## Density and band gap for crystals of space group P4/nmm that contain hydrogen

Listed below are 9 crystals of space group P4/nmm that contain hydrogen. For each, the density and band gap were calculated with PBEsol, using Quantum ESPRESSO 7.5. The PBEsol band gaps tend to be smaller than measured band gaps.

| crystal | density (g/cm³) | band gap (eV) |
|---|---|---|
| Na2BH4ClO4 | 2.13 | 4.6 |
| Na2ScH4ClO4 | 2.08 | 4.5 |
| Na2AlH4ClO4 | 2.07 | 4.5 |
| Na2GaH4ClO4 | 2.51 | 4.1 |
| SrHCl | 3.66 | 3.7 |
| Na2InH4ClO4 | 2.78 | 3.4 |
| BaHCl | 4.31 | 3.0 |
| CaNiGeH | 4.88 | 0.0 |
| HfTiH4 | 8.24 | 0.0 |

In the series Na2BH4ClO4 4.6 eV, Na2AlH4ClO4 4.5 eV, Na2GaH4ClO4 4.1 eV, Na2InH4ClO4 3.4 eV, only one element changes, moving down its group. The band gap decreases every time. A larger band gap tends to go with a lower density. The rule does not hold for every pair. Na2BH4ClO4 and Na2AlH4ClO4 form an exception. The band gap of Na2BH4ClO4 is 4.6 eV, against 4.5 eV for Na2AlH4ClO4. The density of Na2BH4ClO4 is 2.13 g/cm³, which is higher than the 2.07 g/cm³ of Na2AlH4ClO4. A mean band gap of 4.2 eV holds for the 5 crystals that contain oxygen. The remaining crystals give a mean of 1.7 eV.